### Computed formation energy and birefringence for crystals of space group R-3

Using VASP 6.6.1 at the PBEsol level, we calculated the formation energy and birefringence of 9 crystals of space group R-3. The table summarizes the results.

| crystal | formation energy (eV/atom) | birefringence, extraordinary less ordinary index |
|---|---|---|
| La2ScAlO6 | −3.53 | −0.07 |
| SrTiO3 | −3.17 | −0.22 |
| La2AlGaO6 | −3.13 | −0.04 |
| Ba2SrWO6 | −2.85 | −0.01 |
| CaAl2SnO6 | −2.71 | −0.12 |
| Li2MgC2O6 | −2.04 | −0.17 |
| Li8SnO6 | −1.95 | 0.02 |
| Li8GeO6 | −1.95 | 0.02 |
| Li8PbO6 | −1.77 | 0.05 |

In most cases, the formation energy is higher where the birefringence is higher. La2AlGaO6 departs from this trend: its birefringence of -0.04 exceeds the -0.17 of Li2MgC2O6, yet its formation energy of −3.13 eV/atom is lower than the −2.04 eV/atom of Li2MgC2O6. The birefringence spans from -0.22 for SrTiO3 to 0.05 for Li8PbO6.